Calculated mean nearest-neighbour distance and elastic constant C12 for crystals of three elements

For 13 crystals of three elements, the table gives the mean nearest-neighbour distance and elastic constant C12 as calculated in MACE at the MACE-MPA-0 level.

| crystal | structure | mean nearest-neighbour distance (Å) | C12 (GPa) |
|---|---|---|---|
| LiTiO3 | P4mm | 1.915 | 41 |
| ScCoO3 | R-3c | 1.960 | 390 |
| CrMoB2 | I-4m2 | 2.015 | 173 |
| Fe4Si3C | R3 | 2.052 | 101 |
| Zr5C2O3 | R-3m | 2.298 | 179 |
| Pt3P2Se2 | I2_13 | 2.302 | 64 |
| Zr4CN3 | Pm-3m | 2.313 | 120 |
| Y3In2N5 | R-3m | 2.408 | 95 |
| Ga5As4P | I-4m2 | 2.458 | 30 |
| Ga6As5P | P3m1 | 2.459 | 52 |
| Mo6SiAs | Pm-3 | 2.532 | 208 |
| TaPt4Ge | P-6m2 | 2.622 | 255 |
| GdSeS | P4/nmm | 2.837 | 68 |

Of all entries, GdSeS has the largest mean nearest-neighbour distance (2.837 Å) and LiTiO3 the smallest mean nearest-neighbour distance (1.915 Å). Knowing the elastic constant C12 of a crystal in this table tells little about its mean nearest-neighbour distance.